The table below lists the change in volume per atom, distance to the site's neighbours and substitution energy of 7 cadmium-doped crystals that contain phosphorus, all calculated with PBE in VASP 6.6.1.

```
crystal	crystal structure	defect	change in volume (%)	mean distance to neighbours (Å)	substitution energy (eV)
Al3As2P	Cm	Cd-doped, cell of 36 atoms	1.17	2.5934	1.7
GaBP2	P-4m2	Cd-doped, cell of 32 atoms	1.03	2.4420	1.7
AlIn5P6	Pm	Cd-doped, cell of 24 atoms	-0.23	2.5599	1.0
In4AsP3	R3m	Cd-doped, cell of 32 atoms	-0.16	2.5825	0.9
GaIn3As2P2	Cm	Cd-doped, cell of 32 atoms	-0.59	2.6056	0.8
In3Sb2P	P3m1	Cd-doped, cell of 24 atoms	-0.71	2.7459	0.4
AlInSbP	P3m1	Cd-doped, cell of 36 atoms	-0.92	2.7003	0.0
```

Crystals with a higher substitution energy mostly have a larger change in volume per atom as well, although this is a tendency rather than a strict rule. The tendency does not hold for Cd-doped AlIn5P6 and Cd-doped In4AsP3. The substitution energy of Cd-doped AlIn5P6 is higher, 1.0 eV against 0.9 eV, but its change in volume per atom, -0.23 %, is smaller than that of Cd-doped In4AsP3, -0.16 %.

Each defect is neutral, and its energy is taken with the pure elements as the source and sink of atoms.